**Calculated bulk modulus and shear modulus across crystals that contain tellurium**

For 10 crystals that contain tellurium, the bulk modulus and shear modulus listed here were calculated with PBE+D3(BJ), using the unnamed plane-wave code.

| crystal | bulk modulus (GPa) | shear modulus (GPa) |
|---|---|---|
| ZrTe5 (Cmcm) | 27 | 12 |
| InTe (P6_3/mmc) | 23 | 13 |
| In4TeSe2S (Pm) | 25 | 14 |
| In4TeSe2S (P3m1) | 27 | 15 |
| TiSnTe4 (P2/m) | 37 | 16 |
| BiSbTe3 (C2/m) | 38 | 24 |
| BiSbTe3 (P2/m) | 38 | 24 |
| Bi2TeSe (P3m1) | 41 | 24 |
| ReTeS (P6_3mc) | 58 | 34 |
| Mo2TeS3 (Pmn2_1) | 57 | 42 |

With 42 GPa, Mo2TeS3 has the highest shear modulus in the table, and ZrTe5 has the lowest, at 12 GPa. Where the bulk modulus is higher, the shear modulus is usually higher too. For ZrTe5, the bulk modulus of 27 GPa exceeds the 25 GPa of In4TeSe2S (Pm), yet its shear modulus is lower, 12 GPa against 14 GPa, contrary to the trend. Averaged over the 3 crystals that contain indium, the shear modulus comes to 14 GPa, while the others average 25 GPa.